Computed change in volume per atom and distance to the site's neighbours across point defects in crystals that contain zirconium

Each of the 9 point defects in crystals that contain zirconium in the table was calculated with PET-OMAD-S in UPET 0.3.1, and the columns give the resulting change in volume per atom and distance to the site's neighbours.

\begin{tabular}{lrrrr}
\hline
crystal & crystal structure & defect & change in volume (\%) & mean distance to neighbours (Å) \\
\hline
ZrC & rock salt & 25\% Ta & -4.326 & 2.30 \\
Zr2Ir & I4/mcm & Nb-doped, cell of 24 atoms & -0.971 & 3.19 \\
ZrTi2 & P-6m2 & Mo-doped, cell of 36 atoms & -0.958 & 2.87 \\
Zr2TaC & P6\_3/mmc & 25\% O & -0.826 & 2.27 \\
ZrHfTaN3 & P3m1 & 3.7\% O & 0.124 & 2.35 \\
Zr4TiCN4 & Immm & 12.5\% O & 0.324 & 2.34 \\
ZrTiCN & R3m & B-doped, cell of 28 atoms & 0.802 & 2.25 \\
ZrTi3Si3Ge & Pm & 8.33\% Sb, +2.4\% biaxial strain in the (001) plane & 1.139 & 2.76 \\
Zr2Hf3C5 & R-3m & 20\% P & 7.613 & 2.61 \\
\hline
\end{tabular}

Sorting by distance to the site's neighbours gives no clear order in change in volume per atom. The largest change in volume per atom in the table belongs to Zr2Hf3C5 with 20% P (7.613 %), the smallest to ZrC with 25% Ta (−4.326 %).